Results for crystals with the rock-salt structure: volume per atom and density

Here are 10 crystals with the rock-salt structure with their volume per atom and density, calculated with PET-OMAD-S+D3(BJ) using UPET 0.3.1. The mean atomic mass in the table is not a calculated result. It follows directly from the formula.

| crystal | volume per atom (Å³) | density (g/cm³) | mean atomic mass (u) |
|---|---|---|---|
| AgI | 25.531 | 7.635 | 117.39 |
| CdS | 19.026 | 6.305 | 72.23 |
| YN | 13.966 | 6.118 | 51.46 |
| NaBr | 24.517 | 3.485 | 51.45 |
| GaN | 9.234 | 7.528 | 41.87 |
| ScN | 10.836 | 4.518 | 29.48 |
| KF | 17.877 | 2.698 | 29.05 |
| LiCl | 15.445 | 2.279 | 21.20 |
| BeS | 11.770 | 2.897 | 20.54 |
| LiF | 7.724 | 2.788 | 12.97 |

AgI has the largest volume per atom in the table, at 25.531 Å³, and LiF the smallest, at 7.724 Å³. Broadly speaking, a crystal with a higher mean atomic mass also has a larger volume per atom, but the pattern is not strict. Compare GaN with LiCl. The mean atomic mass of GaN is higher (41.87 u against 21.20 u), and still its volume per atom of 9.234 Å³ is smaller than that of LiCl, which is 15.445 Å³. The 3 crystals that contain nitrogen have a mean volume per atom of 11.345 Å³, and the others one of 17.413 Å³. Although YN and NaBr are nearly matched in mean atomic mass (51.46 u and 51.45 u), their volume per atom is quite different, 13.966 Å³ for YN and 24.517 Å³ for NaBr.